The table below lists the density and volume per atom of 11 crystals of space group P-6m2 that contain zirconium, as calculated with PBE in VASP 6.6.1. Unlike the other columns, the mean atomic mass is obtained directly from the composition.

```
crystal   mean atomic mass (u)  density (g/cm³)  volume per atom (Å³)
ZrMoGe4                  79.62             7.30                  18.1
Zr7Ge                    88.90             6.54                  22.6
Zr                       91.22             6.47                  23.4
Zr5F                     79.19             6.42                  20.5
ZrNb2N3                  53.18             6.30                  14.0
Zr7B                     81.17             6.21                  21.7
Zr2BeMo3                 79.89             5.92                  22.4
Zr2H3                    37.09             5.39                  11.4
MgZr2O3                  42.46             4.75                  14.8
ZrTi2B3                  36.56             4.73                  12.8
MgZrH4                   19.93             3.58                   9.2
```

The lowest density was calculated for MgZrH4, 3.58 g/cm³, whereas ZrMoGe4 reaches the highest density in the set, 7.30 g/cm³. A broad positive relation between mean atomic mass and density is observed: a higher mean atomic mass mostly goes with a higher density. A counterexample is Zr, whose mean atomic mass (91.22 u) is higher than that of ZrMoGe4 (79.62 u) but whose density (6.47 g/cm³) is lower than the value for ZrMoGe4 (7.30 g/cm³). Because the atoms of Zr occupy more room (23.4 Å³ per atom against 18.1 Å³ for ZrMoGe4), Zr is the less dense crystal, its heavier atoms notwithstanding.